### On the density, Drude plasma energy and mean nearest-neighbour distance of crystals that contain yttrium

For 10 crystals that contain yttrium, the density, Drude plasma energy and mean nearest-neighbour distance were calculated in VASP 6.6.1 with PBEsol, and the table collects the results.

```
crystal  structure  density (g/cm³)  Drude plasma energy (eV)  mean nearest-neighbour distance (Å)
LiY2Al     Heusler             3.73                      2.22                               3.1276
Y3SbP2        Immm             5.16                      2.63                               2.8127
Y3As2P        Immm             5.35                      2.55                               2.8331
YFe2Si2     I4/mmm             5.89                      3.91                               2.4038
YTiSn       P4/nmm             6.08                      2.43                               2.9409
Y3Zn2Ag     P4/mmm             6.32                      3.17                               3.0521
YTe        WC type             6.34                      3.63                               3.0745
Y3Hf          Imm2             6.60                      3.13                               3.2904
YHf           C2/m             8.75                      3.27                               3.1389
YGaAu     P6_3/mmc             9.77                      5.18                               2.7595
```

As a tendency, crystals with a higher density also showed a higher Drude plasma energy. A counterexample was Y3Hf compared with YFe2Si2. Its density of 6.60 g/cm³ exceeded the 5.89 g/cm³ of YFe2Si2, but its Drude plasma energy of 3.13 eV was lower than the 3.91 eV of YFe2Si2. The tendency also failed for YTiSn and Y3SbP2. Here YTiSn was the crystal with the higher density, 6.08 g/cm³ compared with 5.16 g/cm³, and still its Drude plasma energy was lower than that of Y3SbP2: 2.43 eV against 2.63 eV.